The table lists volume per atom, maximum atomic spin moment and formation energy for 7 crystals of space group P6_3/mmc that contain bismuth, calculated with PBE in VASP.

```
crystal,volume per atom (Å³),max. spin moment of an atom (μB),formation energy (eV/atom)
Co6SiBi4,17.5,0.0,0.26
TiCuBi,18.8,0.7,0.09
Y2CoBiAs,23.2,1.0,-0.75
VCrPd3Bi4,21.4,2.7,-0.05
Rb4FeBi2,46.8,3.1,-0.04
Mn6Bi4C,18.6,3.1,0.23
K6Na3MnBi4,36.8,3.8,-0.30
```

- A higher formation energy tends to go with a smaller volume per atom, with some exceptions.
- Rb4FeBi2 is an exception: its formation energy is higher than that of Y2CoBiAs (-0.04 eV/atom against -0.75 eV/atom), yet its volume per atom is larger (46.8 Å³ against 23.2 Å³).
- The volume per atom is largest for Rb4FeBi2 (46.8 Å³) and smallest for Co6SiBi4 (17.5 Å³).